### Computed Fermi velocities for crystals of space group P4/mmm

Here are the Fermi velocities I calculated for 10 crystals of space group P4/mmm, using r2SCAN+rVV10 as implemented in the unnamed plane-wave code. The mean atomic mass in the table is not a result of the calculations but follows directly from the formula.

```
crystal  mean Fermi velocity (×10⁵ m/s)  mean atomic mass (u)
AlNi2Cu                           4.719                    52
IrW                               8.496                   188
In2Rh                             7.586                   111
TaCo2Ru                           3.501                   100
TiAl                              4.132                    37
MnAl                              5.258                    41
RhW                               8.002                   143
Ti2CuW                            3.435                    86
CoW                               6.100                   121
AlCuPt2                           6.594                   120
```

The Fermi velocity and the mean atomic mass broadly go together here, so that a higher Fermi velocity usually comes with a higher mean atomic mass. An example that does not follow the pattern is MnAl, whose Fermi velocity of 5.258 ×10⁵ m/s exceeds the 3.501 ×10⁵ m/s of TaCo2Ru, while the mean atomic mass of MnAl (41 u) is lower than that of TaCo2Ru (100 u). In2Rh is likewise out of line when set next to CoW. It has the higher Fermi velocity of the two (7.586 ×10⁵ m/s, against 6.100 ×10⁵ m/s for CoW), while its mean atomic mass of 111 u is lower than the 121 u found for CoW.